Crystals that contain sodium and their band gaps

The table holds calculated band gaps. It covers 17 crystals that contain sodium. The calculations used PBE+D3(BJ) in VASP. A relaxation with PBE preceded these calculations. Mean atomic mass comes from the chemical formula alone, not from the calculations.

| crystal | mean atomic mass (u) | band gap (eV) |
|---|---|---|
| BaNa2SnO4 (P-6m2) | 45.75 | 0.000 |
| NaAlGe (P4/nmm) | 40.87 | 0.000 |
| Na2SnPbO4 (P-6m2) | 54.49 | 0.000 |
| NaTl (CsCl type) | 113.69 | 0.000 |
| Na2CdSnO4 (P-6m2) | 42.64 | 0.326 |
| Na2SrSnO4 (P-6m2) | 39.54 | 0.388 |
| Na3P (P6_3/mmc) | 24.99 | 0.407 |
| Na2LiGaAs2 (Cmce) | 45.41 | 0.650 |
| Na5LiS6 (Amm2) | 26.19 | 0.741 |
| NaCu7O4 (C2/m) | 44.32 | 0.765 |
| NaBiSeS (Pmn2_1) | 85.75 | 0.917 |
| NaLiS2 (P3m1) | 23.51 | 1.163 |
| Na4GeCS6 (Cm) | 30.75 | 1.292 |
| NaGaSe2 (I4/mcm) | 62.66 | 1.576 |
| Na2HgO2 (I4/mmm) | 55.71 | 1.777 |
| Na3BiSe3 (P2_13) | 73.55 | 1.843 |
| K4NaCl5 (C2/m) | 35.66 | 5.005 |

There is no clear link between the mean atomic mass and the band gap in these data. Split the table. The 4 crystals that contain tin average 0.178 eV in band gap. The others average 1.241 eV.